Mean nearest-neighbour distance and density were calculated for 14 crystals of space group P3m1 with PBE in VASP 6.6.1 and are collected below.

\begin{tabular}{lrr}
\hline
crystal & mean nearest-neighbour distance (Å) & density (g/cm³) \\
\hline
Li6In5Sn & 2.9460 & 4.80 \\
CuAu2Br2Cl & 2.7279 & 8.27 \\
Ge2SnPb & 2.7200 & 6.20 \\
AlRh & 2.5021 & 7.34 \\
Fe2Co7Pd & 2.4762 & 9.05 \\
MnCuSe2 & 2.4249 & 5.07 \\
ZrNbCN & 2.2470 & 7.45 \\
Ta2W3CN4 & 2.2022 & 15.29 \\
HfAlCN & 2.1504 & 8.51 \\
Hf3Cr3CN5 & 2.1428 & 10.25 \\
BaSrMnSnO6 & 2.1109 & 5.37 \\
MgZn4Cd3O8 & 2.0296 & 5.56 \\
Zn5HgO6 & 2.0149 & 6.52 \\
AlGa3In2N6 & 1.9800 & 5.87 \\
\hline
\end{tabular}

The largest mean nearest-neighbour distance belongs to Li6In5Sn (2.9460 Å) and the smallest to AlGa3In2N6 (1.9800 Å). Mean nearest-neighbour distance versus density: no discernible pattern.